This table contains 11 crystals with the half-Heusler structure. Their maximum lasting d-shell moment, band gap and quasiparticle mass enhancement were not taken from experiment but calculated with PBEsol+DMFT in w2dynamics. These calculations were performed on structures that had already been relaxed at the r2SCAN level. DMFT describes the paramagnet at 600 K.

```
crystal,max. lasting moment of a d shell (μB),band gap (eV),mass enhancement
CoPtSi,0.166,0.0,1.36
AlCoGe,0.136,0.0,1.24
NiSnSb,0.062,0.0,1.14
MgNiSb,0.057,0.0,1.19
InNiBi,0.050,0.0,1.18
InNiSb,0.039,0.0,1.17
ZnNiSb,0.038,0.0,1.12
CoSiGe,0.033,0.0,1.14
InNiSn,0.032,0.0,1.11
NiSiGe,0.026,0.0,1.08
PdPtSi,0.000,0.0,1.01
```

The maximum lasting d-shell moment ranges from 0.000 μB for PdPtSi to 0.166 μB for CoPtSi. For most crystals in the table, a larger maximum lasting d-shell moment is accompanied by a larger quasiparticle mass enhancement. An exception to this tendency is NiSnSb: its maximum lasting d-shell moment is larger than that of InNiBi (0.062 μB against 0.050 μB), yet its quasiparticle mass enhancement is smaller (1.14 against 1.18). A mean maximum lasting d-shell moment of 0.112 μB is obtained for the 3 crystals that contain cobalt, compared with 0.038 μB for the others.